VASP was used to calculate electron affinity, band gap and ionisation energy at the r2SCAN level for 8 films that contain oxygen, and the table reports the values obtained. Prior to these calculations, all structures were relaxed with PBE.

```
crystal	crystal structure	film	electron affinity (eV)	band gap (eV)	ionisation energy (eV)
GeSnO4(010)	P2_1/c	9.4 Å	6.442	1.997	8.44
GeO2(001)	Pa-3	9.5 Å	5.439	2.530	7.97
AlInO3(100)	C2/m	12.8 Å	3.959	3.014	6.97
LiAlO2(11-20)	R-3m	4.2 Å	2.429	3.105	5.53
YNbO4(100)	P2_1	15.6 Å	3.944	3.167	7.11
ZrGeO4(100)	I-4m2	7.7 Å	3.781	3.206	6.99
ZrTiO4(010)	P2_12_12	5.1 Å	3.710	3.321	7.03
MgO(0001)	P6_3/mmc	6.3 Å	1.938	3.888	5.83
```

Of all entries, MgO(0001) has the largest band gap, 3.888 eV, and GeSnO4(010) the smallest, 1.997 eV. A larger electron affinity is mostly accompanied by a smaller band gap.

ZrGeO4(100) and LiAlO2(11-20) deviate from this tendency. ZrGeO4(100) has the larger electron affinity of the two (3.781 eV against 2.429 eV), yet its band gap is larger than that of LiAlO2(11-20) (3.206 eV against 3.105 eV). For the subset of 3 crystals that contain germanium, the average band gap is 2.578 eV. The complementary subset averages 3.299 eV.